We calculated the formation energy, maximum atomic spin moment and mean nearest-neighbour distance of 13 crystals that contain phosphorus with rev-vdW-DF2, running the calculations in VASP. The table gathers the results. One column needs no calculation at all: the mean atomic mass comes straight from the formula. We cannot tell from these calculations whether all of the crystals can be made. Some of them exist only on paper.

```
crystal	formation energy (eV/atom)	max. spin moment of an atom (μB)	mean atomic mass (u)	mean nearest-neighbour distance (Å)
MnWP2Br2 (P-6m2)	-0.324	4.3	76.8	2.5361
Mn2PCl (P4mm)	-0.216	3.3	44.1	2.3527
Fe2PBr (P4mm)	-0.095	2.1	55.6	2.3416
NiGeP2Se6 (C2)	-0.113	1.1	66.7	2.3250
Fe2PCl (P4mm)	-0.139	2.1	44.5	2.3127
Mn2PBr (P-6m2)	0.143	4.0	55.2	2.3117
VCuP2Se6 (C2)	-0.224	1.9	65.0	2.3069
CrPSe4 (C2/m)	-0.230	2.8	66.5	2.2923
Ni2SbPS6 (P31m)	-0.311	0.6	46.2	2.2284
MnBePCl (Cm)	-0.380	3.9	32.6	2.2242
FeNiP2S6 (C2)	-0.334	3.1	36.9	2.1237
MnPO3 (P4mm)	-1.009	3.4	26.8	1.8418
LiCoPO4 (I-4)	-1.991	2.6	23.0	1.6760
```

Of all the crystals listed, Mn2PBr has the highest formation energy and LiCoPO4 the lowest formation energy, with 0.143 eV/atom and -1.991 eV/atom. As a rough rule, crystals with a larger mean nearest-neighbour distance also tend to have a higher formation energy. Not every pair follows this rule. MnWP2Br2 has a larger mean nearest-neighbour distance than Mn2PBr (2.5361 Å against 2.3117 Å), yet its formation energy is lower: -0.324 eV/atom against 0.143 eV/atom.